Results for antimony-doped crystals: distance to the site's neighbours, change in volume per atom and substitution energy

Calculations with PBEsol, performed in Quantum ESPRESSO, provide the distance to the site's neighbours, change in volume per atom and substitution energy of the 7 antimony-doped crystals tabulated below.

| crystal | crystal structure | defect | mean distance to neighbours (Å) | change in volume (%) | substitution energy (eV) |
|---|---|---|---|---|---|
| FeSe2 | Pnnm | Sb-doped, cell of 24 atoms | 2.50 | 1.78 | 0.97 |
| Si3Ge7 | Imm2 | Sb-doped, cell of 30 atoms | 2.63 | 2.68 | 0.98 |
| MoSi2 | P6_222 | Sb-doped, cell of 27 atoms | 2.71 | 2.94 | 3.04 |
| HgTe | zinc blende | Sb-doped, cell of 32 atoms | 2.72 | -0.47 | 0.66 |
| Nb3Ge | Pm-3n | Sb-doped, cell of 32 atoms | 2.92 | 1.06 | 0.09 |
| Mg2ZnCdTe4 | P3m1 | Sb-doped, cell of 32 atoms | 3.02 | 1.56 | 2.24 |
| LaSn3 | Cu3Au type | Sb-doped, cell of 32 atoms | 3.36 | 0.02 | -0.04 |

Crystals with a higher substitution energy tend to have a larger change in volume per atom as well, although the relation is not strict. Against this tendency, Sb-doped HgTe has a higher substitution energy than Sb-doped Nb3Ge (0.66 eV and 0.09 eV) but a smaller change in volume per atom (-0.47 % and 1.06 %). The crystals Sb-doped MoSi2 and Sb-doped HgTe mark the two ends of the range in change in volume per atom, with 2.94 % and -0.47 %, respectively.

All defects considered are neutral. Their energies refer to atoms exchanged with the pure elements.